**Band gaps across a set of crystals of two elements**

For 14 crystals of two elements, the table gives the band gaps obtained from revTPSS calculations in VASP. The crystal structures had been relaxed with PBE+D3(BJ) before these calculations. Unlike the other columns, the mean atomic mass comes from the formula rather than from the calculations.

| crystal | structure | mean atomic mass (u) | band gap (eV) |
|---|---|---|---|
| Sb2S3 | R-3m | 67.94 | 0.183 |
| HfS2 | CdI2 type | 80.87 | 0.866 |
| FeSe2 | Pnnm | 71.26 | 0.548 |
| Nb2O5 | P2_1/m | 37.97 | 2.749 |
| ZrCl4 | P2/c | 46.60 | 3.720 |
| HfS2 | P6_3/mmc | 80.87 | 0.000 |
| GaS | P6_3mc | 50.89 | 1.530 |
| MoSe2 | P6_3/mmc | 84.63 | 0.715 |
| HfTe2 | CdI2 type | 144.56 | 0.000 |
| NiTe2 | Pa-3 | 104.63 | 0.000 |
| FeSe2 | CdI2 type | 71.26 | 0.000 |
| GaS | zinc blende | 50.89 | 0.000 |
| PtSe2 | CdI2 type | 117.67 | 0.000 |
| SnO | Pmn2_1 | 67.35 | 1.206 |

Where the band gap is larger, the mean atomic mass is usually lower. The tendency does not hold for HfS2 (CdI2 type) and GaS (zinc blende). Of the two, HfS2 (CdI2 type) has the larger band gap (0.866 eV against 0.000 eV), while its mean atomic mass is higher: 80.87 u against 50.89 u.